Computed effective electron mass and minimum direct gap across crystals that contain aluminium

Calculated values of effective electron mass and minimum direct gap are given for 16 crystals that contain aluminium. The calculations used revPBE+D3(BJ) in CP2K. The crystal structures had been relaxed beforehand with PBEsol. Mean atomic masses are given for reference and follow from the formulae.

```
crystal      structure  mean atomic mass (u)  electron mass (mₑ)  minimum direct gap (eV)
Al3GaInSb5        Imm2                 87.43               0.061                    0.688
Al4Sb3As         P-43m                 68.52               0.174                    1.006
Al2Ga2InAs5      I-4m2                 68.28               0.056                    0.727
Al3GaInAs5        Imm2                 64.01               0.080                    1.033
Al3Sb2P          I-4m2                 59.24               0.177                    0.917
Al5SbAs4           R3m                 55.64               0.331                    0.791
La4AlCuO8         C2/m                 55.30               1.184                    0.391
AlGa2In2P5         R3m                 55.09               0.116                    1.001
AlGaIn2S6        P-6m2                 51.87               0.094                    0.403
Al4GaAs4P          R3m                 50.83               0.146                    1.363
La2AlGaO6         I4/m                 47.05               0.517                    3.646
AlIn2Cu3O6        C2/m                 45.27               0.547                    1.211
Al3GaInP5         Imm2                 42.04               0.380                    1.538
AlGaCu2O4        P-3m1                 35.97               0.549                    2.268
Al3Cu2AgO6        C2/m                 34.33               0.619                    2.128
Al4GaInN6         P3m1                 31.38               0.341                    1.579
```

As a tendency, a larger effective electron mass goes with a lower mean atomic mass. Compare La4AlCuO8 with Al4GaInN6: the effective electron mass is 1.184 mₑ against 0.341 mₑ, so larger for La4AlCuO8, while the mean atomic mass of La4AlCuO8 is higher, 55.30 u against 31.38 u. With one element replaced by the next one down its group each time, the effective electron mass falls throughout: Al3GaInP5 0.380 mₑ, Al3GaInAs5 0.080 mₑ, Al3GaInSb5 0.061 mₑ.